### Minimum direct gaps across crystals that contain titanium

For 17 crystals that contain titanium, r2SCAN calculations in Quantum ESPRESSO yield the minimum direct gaps shown in the table. A prior PBE relaxation fixes the structures used here. The formula alone sets the mean atomic mass, so this column is not a calculated result.

```json
[
  {"crystal": "TiSi5C6", "structure": "P3m1", "minimum direct gap (eV)": 1.664, "mean atomic mass (u)": 21.70},
  {"crystal": "TiSiO4", "structure": "P-6m2", "minimum direct gap (eV)": 4.465, "mean atomic mass (u)": 23.32},
  {"crystal": "MgTi2O5", "structure": "Cmc2_1", "minimum direct gap (eV)": 3.375, "mean atomic mass (u)": 25.00},
  {"crystal": "TiO2", "structure": "I4_1/amd", "minimum direct gap (eV)": 2.960, "mean atomic mass (u)": 26.62},
  {"crystal": "TiO2", "structure": "P4_2/mnm", "minimum direct gap (eV)": 2.317, "mean atomic mass (u)": 26.62},
  {"crystal": "TiO2", "structure": "rutile", "minimum direct gap (eV)": 2.312, "mean atomic mass (u)": 26.62},
  {"crystal": "TiO2", "structure": "P6_222", "minimum direct gap (eV)": 4.003, "mean atomic mass (u)": 26.62},
  {"crystal": "K3TiF7", "structure": "P4/mbm", "minimum direct gap (eV)": 3.818, "mean atomic mass (u)": 27.10},
  {"crystal": "Ti2N2O", "structure": "Cmc2_1", "minimum direct gap (eV)": 2.526, "mean atomic mass (u)": 27.95},
  {"crystal": "ZrTi3O8", "structure": "P3m1", "minimum direct gap (eV)": 3.985, "mean atomic mass (u)": 30.23},
  {"crystal": "ZrTiO4", "structure": "P4/nbm", "minimum direct gap (eV)": 3.486, "mean atomic mass (u)": 33.85},
  {"crystal": "SrTiO3", "structure": "Amm2", "minimum direct gap (eV)": 3.068, "mean atomic mass (u)": 36.70},
  {"crystal": "Sr2ZrTiO6", "structure": "Amm2", "minimum direct gap (eV)": 3.795, "mean atomic mass (u)": 41.03},
  {"crystal": "ZrHfTi2O8", "structure": "Cmm2", "minimum direct gap (eV)": 2.885, "mean atomic mass (u)": 41.12},
  {"crystal": "Zr3TiS8", "structure": "Amm2", "minimum direct gap (eV)": 0.844, "mean atomic mass (u)": 48.17},
  {"crystal": "ZrHf2TiO8", "structure": "P2", "minimum direct gap (eV)": 3.460, "mean atomic mass (u)": 52.01},
  {"crystal": "Cs3TiF7", "structure": "P4/mbm", "minimum direct gap (eV)": 3.666, "mean atomic mass (u)": 52.69}
]
```

The minimum direct gap ranges from 0.844 eV for Zr3TiS8 up to 4.465 eV for TiSiO4. These results do not tie the minimum direct gap to the mean atomic mass in any consistent way. With a mean atomic mass of 26.62 u for TiO2 (rutile) and 27.10 u for K3TiF7, the two match closely, yet their minimum direct gaps differ clearly: 2.312 eV against 3.818 eV.

These calculations do not establish that every crystal here can be made. Some exist only on paper.